Table of minimum direct gaps for crystals that contain zirconium

For 11 crystals that contain zirconium, minimum direct gaps were computed with WC, using SIESTA, and are collected below. Relaxation of the structures was done separately, with r2SCAN, ahead of these runs. Mean atomic mass comes from the chemical formula, not from the calculations.

| crystal | structure | minimum direct gap (eV) | mean atomic mass (u) |
|---|---|---|---|
| Zr3SnO8 | C2/m | 2.4 | 43.36 |
| SrCaZrHfO6 | F-43m | 3.4 | 49.34 |
| Zr3HfSe8 | C2/m | 0.3 | 90.33 |
| ZrSnPb2O6 | Fm-3m | 2.4 | 72.03 |
| Zr2HfSiO8 | Amm2 | 3.6 | 43.08 |
| BaCaZrHfO6 | F-43m | 3.3 | 54.31 |
| ZrGeO4 | I4_1/a | 3.9 | 37.98 |
| ZrTiPb2O6 | Fm-3m | 2.4 | 64.95 |
| ZrHf2SiO8 | Cmmm | 2.5 | 50.36 |
| ZrHfSn2O8 | P422 | 2.9 | 52.93 |
| ZrCuAgHgS4 | I-4 | 0.8 | 73.93 |

At the top of the range sits ZrGeO4, with a minimum direct gap of 3.9 eV. Zr3HfSe8 is at the bottom with 0.3 eV. Sorting by mean atomic mass roughly reverses the order by minimum direct gap, with a higher mean atomic mass usually meaning a smaller minimum direct gap. An exception is BaCaZrHfO6 against Zr3SnO8. Its mean atomic mass is higher (54.31 u against 43.36 u), yet its minimum direct gap is larger (3.3 eV against 2.4 eV).